## Calculated work function and density of states near the Fermi level for films that contain carbon

The table below lists the work function and density of states near the Fermi level of 13 films that contain carbon. All values were calculated with PBE in CP2K. Before these calculations, the structures had been relaxed with another method, PBEsol.

| crystal | crystal structure | film | work function (eV) | DOS within 0.2 eV of the Fermi level (states/eV per atom) |
|---|---|---|---|---|
| Ta2NbC3(001) | I4/mmm | 20.0 Å | 3.82 | 0.300 |
| ZrHfC2(100) | P4/nmm | 4.9 Å | 3.57 | 0.548 |
| HfC(001) | – | 12 Å, Hf at the surface | 4.36 | 0.146 |
| Nb2C(100) | Pnma | 16.3 Å | 3.30 | 0.532 |
| NbC(001) | rock salt | 13.3 Å | 3.90 | 0.329 |
| Zr2CN(11-20) | R-3m | 8.2 Å | 3.08 | 0.261 |
| TiTaVC3(110) | I4mm | 4.3 Å | 3.70 | 0.454 |
| Hf3Nb2C5(001) | – | 12 Å, Nb at the surface | 3.73 | 0.177 |
| TiNbC2(11-20) | R-3m | 9.3 Å | 3.85 | 0.361 |
| ZrNbC2(11-20) | R-3m | 8.0 Å | 3.55 | 0.285 |
| Nb2WCN2(010) | Amm2 | 4.4 Å | 4.10 | 0.761 |
| HfTiCN(11-20) | R3m | 9.4 Å | 3.28 | 0.395 |
| Ti2NbW3C6(010) | C2/m | 4.6 Å | 4.21 | 0.511 |

The work function ranges from 3.08 eV for Zr2CN(11-20) to 4.36 eV for HfC(001). The work function does not follow the density of states near the Fermi level in any clear way across the crystals listed.